# Table of change in volume per atom and distance to the site's neighbours, point defects in crystals that contain germanium

The table below lists change in volume per atom and distance to the site's neighbours for 6 point defects in crystals that contain germanium. All values were calculated with optPBE-vdW in VASP 6.6.1.

| crystal | crystal structure | defect | change in volume (%) | mean distance to neighbours (Å) |
|---|---|---|---|---|
| Mo3Ge | Pm-3n | In-doped, cell of 32 atoms | 1.221 | 2.847 |
| CuAgHgGeTe4 | I-4 | Ga-doped, cell of 32 atoms | -0.351 | 2.683 |
| GeS2 | P4_2/nmc | Se-doped, cell of 24 atoms | 1.104 | 2.399 |
| GeO2 | Pbcn | Se-doped, cell of 24 atoms | 9.211 | 2.296 |
| CdGeP2 | I-42d | Co-doped, cell of 32 atoms | -1.587 | 2.179 |
| CuIrGeS4 | Imma | Al-doped, cell of 28 atoms | -0.328 | 2.419 |

There is no clear trend between the distance to the site's neighbours and the change in volume per atom here. Se-doped GeO2 has the largest change in volume per atom in the table, at 9.211 %. Co-doped CdGeP2 has the smallest, at -1.587 %.